Volume per atom and density of crystals that contain gallium

We now look at 8 crystals that contain gallium. Their volume per atom and density, as given below, come from revPBE+D4 calculations carried out in VASP. Unlike the other columns, the mean atomic mass needs no calculation of the crystal. The formula fixes it.

| crystal | structure | volume per atom (Å³) | density (g/cm³) | mean atomic mass (u) |
|---|---|---|---|---|
| GaF | zinc blende | 22.5 | 3.3 | 44.4 |
| GaP | wurtzite | 19.8 | 4.2 | 50.3 |
| GaP | zinc blende | 19.7 | 4.2 | 50.3 |
| GaAs | zinc blende | 22.4 | 5.4 | 72.3 |
| GaN | wurtzite | 11.2 | 6.2 | 41.9 |
| GaN | zinc blende | 11.2 | 6.2 | 41.9 |
| ScGa3 | Cu3Au type | 16.4 | 6.4 | 63.5 |
| GaN | rock salt | 9.3 | 7.5 | 41.9 |

For the density, the two extremes are GaN (rock salt), at 7.5 g/cm³, and GaF, at 3.3 g/cm³. Crystals with a higher density mostly have a smaller volume per atom, although this is a tendency rather than a strict rule.

An exception appears with GaAs and GaP (zinc blende). The volume per atom of GaAs is larger (22.4 Å³, against 19.7 Å³ for GaP (zinc blende)), even though GaAs has the higher density (5.4 g/cm³, against 4.2 g/cm³). Why is GaAs denser than GaP (zinc blende) when its volume per atom is larger? Density is the mean atomic mass over the volume per atom, and the mean atomic mass of GaAs is 72.3 u, against 50.3 u for GaP (zinc blende). The heavier atoms fully account for the higher density. Consider GaN (zinc blende) 6.2 g/cm³, GaP (zinc blende) 4.2 g/cm³, GaAs 5.4 g/cm³. A single element is replaced by the one below it in the same group, yet the density does not change in one direction throughout.